Sheets that contain selenium and their calculated energy above the bulk and minimum direct gap

The following table reports the energy above the bulk and minimum direct gap of 14 sheets that contain selenium. All values were computed at the PBE+D3 level with CP2K.

| crystal | form | energy above the bulk (J/m²) | minimum direct gap (eV) |
|---|---|---|---|
| InSe | single layer | 0.29 | 1.56 |
| SnSeS | 3 layers | 0.32 | 1.08 |
| GaInSe2 | 2 layers | 0.30 | 0.99 |
| Sb4Te3Se2S | 2 layers | 0.37 | 0.44 |
| Sb2Se3 | 2 layers | 0.36 | 0.37 |
| GaInTeSe | single layer | 0.30 | 0.48 |
| Sn2Se3S | single layer | 0.34 | 0.91 |
| GaSe | 4 layers | 0.30 | 0.95 |
| SnSe2 | 3 layers | 0.33 | 0.93 |
| BiSbTe2Se | single layer | 0.35 | 1.10 |
| GaInSeS | single layer | 0.29 | 1.25 |
| In2SeS | 2 layers | 0.30 | 1.12 |
| InBiSe3 | single layer | 0.35 | 0.66 |
| In2TeSe | 2 layers | 0.30 | 0.75 |

In general, a larger minimum direct gap is accompanied by a lower energy above the bulk. An exception is BiSbTe2Se: its minimum direct gap (1.10 eV) is larger than that of GaInTeSe (0.48 eV), yet its energy above the bulk (0.35 J/m²) is higher than that of GaInTeSe (0.30 J/m²). The 3 crystals that contain antimony have a mean minimum direct gap of 0.64 eV, compared with 0.97 eV for the remainder.